# Computed values for crystals that contain silicon: c-axis thermal expansion coefficient at 300 K and elastic constant C33

The table below gives the c-axis thermal expansion coefficient at 300 K and elastic constant C33 of 7 crystals that contain silicon, calculated with PBEsol in VASP.

| crystal | structure | c-axis thermal expansion coefficient at 300 K (×10⁻⁶/K) | C33 (GPa) |
|---|---|---|---|
| SiO2 | rutile | 2 | 716 |
| HfSiO | P4/nmm | 6 | 467 |
| Si7Ge | R3m | 3 | 188 |
| Si2Sn | P3m1 | 3 | 144 |
| SiGe3 | P-4m2 | 5 | 126 |
| BaGaSiH | P3m1 | 19 | 66 |
| BaAlSiH | P3m1 | 21 | 64 |

- Crystals with a larger c-axis thermal expansion coefficient at 300 K tend to have a lower elastic constant C33.
- Compare HfSiO with Si2Sn: the c-axis thermal expansion coefficient at 300 K is 6 ×10⁻⁶/K for HfSiO and 3 ×10⁻⁶/K for Si2Sn, so larger for HfSiO, whereas the elastic constant C33 of HfSiO, 467 GPa, is higher than that of Si2Sn, 144 GPa.
- At 716 GPa, the elastic constant C33 of SiO2 is the highest in the table. The elastic constant C33 of BaAlSiH, at 64 GPa, is the lowest.